### Calculated mean nearest-neighbour distance and formation energy for crystals that contain indium

The numbers below are calculated, not measured: mean nearest-neighbour distance and formation energy for 12 crystals that contain indium, obtained with r2SCAN in the unnamed code. Only the mean atomic mass is not a result of the calculations, since it is just the formula weight divided by the number of atoms.

```
crystal	mean nearest-neighbour distance (Å)	formation energy (eV/atom)	mean atomic mass (u)
Sc2GaIn2N5 (C2/m)	2.207	-0.83	46
InNiAu2 (I-4m2)	2.842	-0.07	142
Ga2In2Sb3P (P-42m)	2.591	-0.23	96
InBN2 (P3m1)	1.762	0.09	38
Ga3InSb4 (R3m)	2.674	-0.22	101
InPd3 (I4/mmm)	2.791	-0.50	109
GaInAs2 (R3m)	2.502	-0.39	84
GaIn3As4 (Cm)	2.552	-0.38	89
GaInB6P4N4 (Cm)	1.685	-0.12	27
YGa6InN8 (C2/m)	2.069	-0.26	46
InAuS2 (I-42d)	2.498	-0.41	94
ScAlIn2N4 (P-42m)	2.002	-0.86	45
```

There is a general tendency for the mean atomic mass to be higher when the mean nearest-neighbour distance is larger, but it is a tendency, not a strict rule. Compare GaInAs2 with InAuS2. Although GaInAs2 has the larger mean nearest-neighbour distance, 2.502 Å against 2.498 Å, its mean atomic mass of 84 u is lower than that of InAuS2, 94 u. If you sort by mean nearest-neighbour distance, InNiAu2 comes out on top with 2.842 Å and GaInB6P4N4 at the bottom with 1.685 Å.